This table gives the distance to the site's neighbours, substitution energy and change in volume per atom of 16 lanthanum-doped crystals. The values are results of calculations with PET-OMAD-S in UPET.

```
crystal      crystal structure                      defect  mean distance to neighbours (Å)  substitution energy (eV)  change in volume (%)
Mg3Zn5O8                  P3m1  La-doped, cell of 48 atoms                            2.296                     1.293                  2.93
YB4                     P4/mbm  La-doped, cell of 40 atoms                            2.837                     1.047                  1.24
SrLi2              cubic Laves  La-doped, cell of 48 atoms                            3.741                     0.769                 -1.04
BaZnSO                    Cmcm  La-doped, cell of 32 atoms                            2.644                     0.634                 -1.47
YSb                  rock salt  La-doped, cell of 32 atoms                            3.125                     0.434                  1.18
Ba2CuHgO4               P4/mmm  La-doped, cell of 32 atoms                            2.670                     0.165                 -0.18
SrCu2O3                   Pmmn  La-doped, cell of 48 atoms                            2.590                    -0.007                  0.03
Y4As2S3                  P-6m2  La-doped, cell of 27 atoms                            2.735                    -0.030                  1.20
Y2CoAgBi2                  R3m  La-doped, cell of 24 atoms                            2.602                    -0.076                  1.44
KHg2                      Imma  La-doped, cell of 24 atoms                            3.695                    -0.320                 -3.54
BaSrSi4                   P2/m  La-doped, cell of 24 atoms                            3.122                    -0.338                 -2.92
Ca3As2P                  P-62m  La-doped, cell of 36 atoms                            2.983                    -0.576                  0.67
SrPd2As2                I4/mmm  La-doped, cell of 25 atoms                            3.335                    -0.682                 -0.48
BaPtSi3                   I4mm  La-doped, cell of 25 atoms                            3.303                    -1.061                 -1.57
KAu4Sn2                 I4/mcm  La-doped, cell of 28 atoms                            3.295                    -1.192                 -1.39
K2Ag8Te3Se3               Pmm2  La-doped, cell of 32 atoms                            3.824                    -2.244                 -2.74
```

Crystals with a larger distance to the site's neighbours tend to have a smaller change in volume per atom. The rule is not strict. Not every pair follows this. La-doped YSb has a distance to the site's neighbours of 3.125 Å, and La-doped BaZnSO one of 2.644 Å. The change in volume per atom of La-doped YSb is larger, however, at 1.18 % compared with -1.47 %. Another exception appears when La-doped SrLi2 is compared with La-doped BaSrSi4. La-doped SrLi2 has a larger distance to the site's neighbours (3.741 Å against 3.122 Å). Its change in volume per atom is still larger (-1.04 % against -2.92 %). Compare La-doped YSb and La-doped BaSrSi4. Their distance to the site's neighbours is nearly the same, 3.125 Å and 3.122 Å. Their change in volume per atom, however, differs clearly: 1.18 % and -2.92 %. We may divide the table into two groups. The 3 crystals that contain potassium have a mean change in volume per atom of -2.56 %. The others have one of 0.08 %. At the top of the range lies La-doped Mg3Zn5O8, with a change in volume per atom of 2.93 %. At the bottom lies La-doped KHg2, with -3.54 %.